# Elastic constant C12 and Debye temperature for a set of crystals of space group P4/mmm

Below are the elastic constant C12 and Debye temperature of 9 crystals of space group P4/mmm. All values were calculated with PET-OMat-S, using UPET.

\begin{tabular}{lrr}
\hline
crystal & C12 (GPa) & elastic Debye temperature (K) \\
\hline
HfNbC2 & 169.75 & 599.9 \\
LaEuTi2O6 & 102.59 & 519.3 \\
NiRuSi2 & 141.90 & 434.6 \\
Mn2Ni9Pt & 151.74 & 434.2 \\
TaRu & 195.33 & 282.9 \\
Mn4In5Ni & 37.06 & 270.4 \\
YCoGe5 & 74.63 & 250.9 \\
La2In8Co & 32.74 & 228.3 \\
LiBi & 31.79 & 121.0 \\
\hline
\end{tabular}

Crystals with a higher Debye temperature mostly have a higher elastic constant C12 as well. Compare LaEuTi2O6 with TaRu: the Debye temperature is 519.3 K and 282.9 K, so LaEuTi2O6 has the higher Debye temperature. The elastic constant C12 of LaEuTi2O6 (102.59 GPa) is nevertheless lower than that of TaRu (195.33 GPa). The elastic constant C12 ranges from 31.79 GPa for LiBi to 195.33 GPa for TaRu.